## Calculated work function and density of states near the Fermi level of films with (100) faces

For 11 films with (100) faces, the work function and density of states near the Fermi level listed here come from calculations with PBE, carried out in GPAW 26.7.0. Before these calculations, the crystal structures had been relaxed with a different method, PBEsol.

```
crystal           crystal structure                    film  work function (eV)  DOS within 0.2 eV of the Fermi level (states/eV per atom)
TiSi(100)                      Pnma                   9.7 Å               2.977                                                       0.56
TaW(100)                       Cmmm                  11.2 Å               3.978                                                       1.09
ZrNiSi2(100)                 Pmn2_1                   9.6 Å               4.035                                                       0.42
HfTiNi2Si4(100)                   –  8 Å, Hf at the surface               4.036                                                       0.37
MnCuAs(100)                  P4/nmm                   8.9 Å               4.319                                                       0.62
TiAl3(100)                   I4/mmm                   9.5 Å               4.342                                                       0.70
Ta2Pt6Si3Ge(100)                  –  7 Å, Ta at the surface               4.580                                                       0.45
PdIrSi2(100)                 Pmn2_1                   8.7 Å               4.801                                                       0.41
PdSi(100)                      Pnma                   5.6 Å               4.935                                                       0.44
OsB2(100)                      Pmmn                   7.2 Å               5.103                                                       0.32
IrO2(100)                    rutile                  11.2 Å               6.040                                                       0.80
```

Of all the crystals listed, IrO2(100) has the largest work function, namely 6.040 eV, and TiSi(100) the smallest, namely 2.977 eV. In this set of crystals, the density of states near the Fermi level does not appear to depend in any clear way on the work function. Although TaW(100) and HfTiNi2Si4(100) share almost the same work function, namely 3.978 eV and 4.036 eV, they differ markedly in density of states near the Fermi level, with 1.09 states/eV per atom and 0.37 states/eV per atom.